### Minimum optical phonon frequency, formation energy and volume per atom across crystals that contain molybdenum

Tabulated are calculated minimum optical phonon frequency, formation energy and volume per atom (SevenNet-0, SevenNet 0.13.0) for 8 crystals that contain molybdenum.

```
crystal,min. optical phonon at Γ (cm⁻¹),formation energy (eV/atom),volume per atom (Å³)
NbPt6Mo (P-6m2),48,-0.5047,15.854
AlPtMo6 (Pm-3),110,-0.2650,15.634
WMoSi4 (Cmmm),80,-0.4892,13.670
ZrNbMo2N4 (P4/mmm),-225,-0.7155,10.910
HfMo3N4 (P-3m1),62,-0.7033,10.575
HfMo3N4 (P2/m),-106,-0.7182,10.448
AlMoB3 (Cm),179,-0.2744,10.310
Cr2Mo4CN5 (P3m1),-142,-0.3810,9.781
```

Crystals with a higher minimum optical phonon frequency mostly have a higher formation energy as well. HfMo3N4 (P-3m1) and Cr2Mo4CN5 run against this trend. The minimum optical phonon frequency of HfMo3N4 (P-3m1) is higher (62 cm⁻¹ against -142 cm⁻¹), but its formation energy is lower (-0.7033 eV/atom against -0.3810 eV/atom).

The table reports imaginary phonon frequencies as negative values. Any such value means the structure is not stable in this form.